## Results for crystals of two elements: degree of spin polarisation near the Fermi level, density of states near the Fermi level and net spin moment per atom

The table below covers 7 crystals of two elements. Its columns give the degree of spin polarisation near the Fermi level, density of states near the Fermi level and net spin moment per atom. None of these values was measured. They come from SCAN calculations in VASP.

| crystal | structure | degree of spin polarisation (%) | DOS within 0.2 eV of the Fermi level (states/eV per atom) | net moment per atom (μB) |
|---|---|---|---|---|
| VGe3 | Pm-3n | 5 | 0.512 | 0.503 |
| CoMo | CsCl type | 11 | 0.811 | 1.159 |
| Fe3Ge | Cu3Au type | 11 | 0.428 | 1.927 |
| TiSi2 | fluorite | 27 | 0.606 | 0.282 |
| TiGa2 | P6/mmm | 48 | 0.711 | 0.165 |
| TmN | rock salt | 98 | 2.192 | 0.997 |
| AlFe3 | Fm-3m | 64 | 0.994 | 1.831 |

The highest density of states near the Fermi level belongs to TmN (2.192 states/eV per atom). The lowest density of states near the Fermi level belongs to Fe3Ge (0.428 states/eV per atom). Crystals with a higher density of states near the Fermi level tend to have a higher degree of spin polarisation near the Fermi level as well. Take CoMo and TiSi2. The density of states near the Fermi level of CoMo is higher, 0.811 states/eV per atom against 0.606 states/eV per atom. But its degree of spin polarisation near the Fermi level is lower, 11 % against 27 %.